# Calculated change in volume per atom and density of states near the Fermi level of point defects in crystals that contain niobium

For 8 point defects in crystals that contain niobium, the change in volume per atom and density of states near the Fermi level were calculated with PBEsol, using the unnamed code, and the results are collected in the following table.

```
crystal    crystal structure                      defect  change in volume (%)  DOS within 0.4 eV of the Fermi level (states/eV per atom)
NbN                  WC type  Sn-doped, cell of 36 atoms                  1.19                                                      0.251
Ta2NbW5                 P2/m                      25% Hf                  0.81                                                      0.648
TaNb3Al12               P2/m  Ge-doped, cell of 32 atoms                 -0.03                                                      0.219
Nb2C               CdI2 type   O-doped, cell of 27 atoms                 -0.09                                                      0.468
Nb                       bcc  Pd-doped, cell of 32 atoms                 -0.68                                                      1.303
Ta2Nb4C3                  Cm   W-doped, cell of 27 atoms                 -0.71                                                      0.410
Nb3Te                  Pm-3n                    12.5% Se                 -0.99                                                      0.520
NbIr3             Cu3Au type                    8.33% Co                 -1.47                                                      0.464
```

If the crystals are sorted by density of states near the Fermi level, the values of change in volume per atom show no recognisable trend. The change in volume per atom ranges from -1.47 % for NbIr3 with 8.33% Co to 1.19 % for Sn-doped NbN.